**A comparison of volume per atom, band gap and maximum zone-centre phonon frequency without LO shift in crystals that contain cadmium**

The table below lists the volume per atom, band gap and maximum zone-centre phonon frequency without LO shift of 15 crystals that contain cadmium. All values were calculated with LDA in VASP 6.6.1.

| crystal | structure | volume per atom (Å³) | band gap (eV) | max. phonon at Γ, no LO shift (cm⁻¹) |
|---|---|---|---|---|
| ZnCdHgS3 | Imm2 | 22.359 | 0.565 | 307 |
| MgCdGe | half-Heusler | 20.970 | 0.000 | 213 |
| Mg6ZnCdSe8 | Cmmm | 19.727 | 0.189 | 301 |
| TiCdAsP | R3m | 23.492 | 0.575 | 434 |
| ZnCdHg2Te4 | P-42m | 31.778 | 0.000 | 173 |
| LiCdCl3 | cubic perovskite | 25.829 | 1.679 | 293 |
| CdSe | zinc blende | 27.335 | 0.418 | 176 |
| Al2Cd | CdI2 type | 17.670 | 0.000 | 269 |
| Mg3CdSe3S | R3m | 24.964 | 2.025 | 326 |
| CdHgSeS | P3m1 | 26.069 | 0.000 | 261 |
| Cd2IBr3 | P-6m2 | 34.157 | 0.000 | 196 |
| Mg6ZnCdO8 | Cmmm | 9.627 | 1.956 | 626 |
| HgCdSe2 | P-4m2 | 27.757 | 0.000 | 189 |
| HgCdTe2 | P3m1 | 33.395 | 0.000 | 151 |
| Li6CdCl8 | Fm-3m | 16.971 | 4.004 | 401 |

As a rough trend, the band gap is larger for crystals whose maximum zone-centre phonon frequency without LO shift is higher. Al2Cd and CdSe go against this tendency. Al2Cd has the higher maximum zone-centre phonon frequency without LO shift of the two (269 cm⁻¹ against 176 cm⁻¹), but its band gap (0.000 eV) is smaller than that of CdSe (0.418 eV). Of the crystals in the table, Mg6ZnCdO8 has the highest maximum zone-centre phonon frequency without LO shift, at 626 cm⁻¹, and HgCdTe2 has the lowest maximum zone-centre phonon frequency without LO shift, at 151 cm⁻¹.

It is common for LDA to give band gaps that are smaller than those found in measurements.